# Calculated net spin moment per atom and density of states near the Fermi level for crystals of space group I4/mmm

We now look at 13 crystals of space group I4/mmm. Their net spin moment per atom and density of states near the Fermi level, as given below, come from PBEsol calculations carried out in GPAW 26.7.0. Unlike the other columns, the mean atomic mass needs no calculation of the crystal. The formula fixes it.

| crystal | mean atomic mass (u) | net moment per atom (μB) | DOS within 0.2 eV of the Fermi level (states/eV per atom) |
|---|---|---|---|
| InCo2Ni | 72.84 | 0.77 | 1.30 |
| VAl2 | 34.97 | 0.21 | 0.95 |
| Nb2Cr2C3 | 46.55 | 0.16 | 0.90 |
| VPd3 | 92.55 | 0.09 | 0.84 |
| Fe2Si | 46.59 | 0.75 | 0.75 |
| HfCr2CN2 | 53.75 | 0.81 | 0.66 |
| LaMn2Ge2 | 78.81 | 0.74 | 0.64 |
| BaMn2P2 | 61.83 | 0.54 | 0.63 |
| ZrRu2N3 | 55.90 | 0.20 | 0.61 |
| LaMn2Si2 | 60.99 | 0.67 | 0.59 |
| CaCo2As2 | 61.56 | 0.24 | 0.56 |
| Sr2RhO4 | 48.88 | 0.14 | 0.47 |
| Sr2CrO4 | 41.60 | 0.28 | 0.37 |

The density of states near the Fermi level does not follow the net spin moment per atom in any clear way across this table. The largest net spin moment per atom in the table belongs to HfCr2CN2 (0.81 μB). The smallest net spin moment per atom belongs to VPd3 (0.09 μB).